The table below lists the electron affinity, ionisation energy, band gap and surface energy of 12 films that contain arsenic. All values were calculated with PBE in Quantum ESPRESSO.

```json
[
  {"crystal": "GaCuAsCl(010)", "crystal structure": "Cc", "film": "3.9 Å", "electron affinity (eV)": 3.456, "ionisation energy (eV)": 5.7, "band gap (eV)": 2.2, "surface energy (J/m²)": 0.14},
  {"crystal": "GaIn2As2P(100)", "crystal structure": "Imm2", "film": "4.2 Å", "electron affinity (eV)": 3.603, "ionisation energy (eV)": 5.2, "band gap (eV)": 1.6, "surface energy (J/m²)": 0.39},
  {"crystal": "AlInAsP(11-20)", "crystal structure": "R3m", "film": "4.1 Å", "electron affinity (eV)": 3.614, "ionisation energy (eV)": 5.6, "band gap (eV)": 1.9, "surface energy (J/m²)": 0.44},
  {"crystal": "Ga4CdAs4Se(11-20)", "crystal structure": "R3m", "film": "4.1 Å", "electron affinity (eV)": 3.667, "ionisation energy (eV)": 5.3, "band gap (eV)": 1.7, "surface energy (J/m²)": 0.37},
  {"crystal": "AlGa2AsP2(11-20)", "crystal structure": "P3m1", "film": "4.0 Å", "electron affinity (eV)": 3.671, "ionisation energy (eV)": 5.6, "band gap (eV)": 1.9, "surface energy (J/m²)": 0.56},
  {"crystal": "GaAs(110)", "crystal structure": "zinc blende", "film": "18.3 Å", "electron affinity (eV)": 4.253, "ionisation energy (eV)": 4.9, "band gap (eV)": 0.6, "surface energy (J/m²)": 0.57},
  {"crystal": "CdSiAs2(11-20)", "crystal structure": "R3m", "film": "4.2 Å", "electron affinity (eV)": 4.332, "ionisation energy (eV)": 5.4, "band gap (eV)": 1.0, "surface energy (J/m²)": 0.19},
  {"crystal": "ZnSiAsP(11-20)", "crystal structure": "R3m", "film": "3.9 Å", "electron affinity (eV)": 4.372, "ionisation energy (eV)": 4.9, "band gap (eV)": 0.5, "surface energy (J/m²)": 0.38},
  {"crystal": "In5SbAsP3(11-20)", "crystal structure": "R3m", "film": "6.5 Å", "electron affinity (eV)": 4.403, "ionisation energy (eV)": 5.0, "band gap (eV)": 0.6, "surface energy (J/m²)": 0.49},
  {"crystal": "Al3AsP2(010)", "crystal structure": "Imm2", "film": "17.8 Å", "electron affinity (eV)": 4.469, "ionisation energy (eV)": 5.5, "band gap (eV)": 1.0, "surface energy (J/m²)": 0.89},
  {"crystal": "LiMnAsO4(100)", "crystal structure": "I-4", "film": "12.4 Å", "electron affinity (eV)": 4.555, "ionisation energy (eV)": 6.1, "band gap (eV)": 1.5, "surface energy (J/m²)": 0.52},
  {"crystal": "Ga5SbAs2P2(11-20)", "crystal structure": "R3m", "film": "6.1 Å", "electron affinity (eV)": 4.688, "ionisation energy (eV)": 5.1, "band gap (eV)": 0.4, "surface energy (J/m²)": 0.57}
]
```

Crystals with a higher ionisation energy mostly have a larger band gap as well. The trend is not followed by Al3AsP2(010) and GaIn2As2P(100). The ionisation energy of Al3AsP2(010) is higher (5.5 eV, against 5.2 eV for GaIn2As2P(100)), while the band gap of Al3AsP2(010), at 1.0 eV, is smaller than the 1.6 eV of GaIn2As2P(100).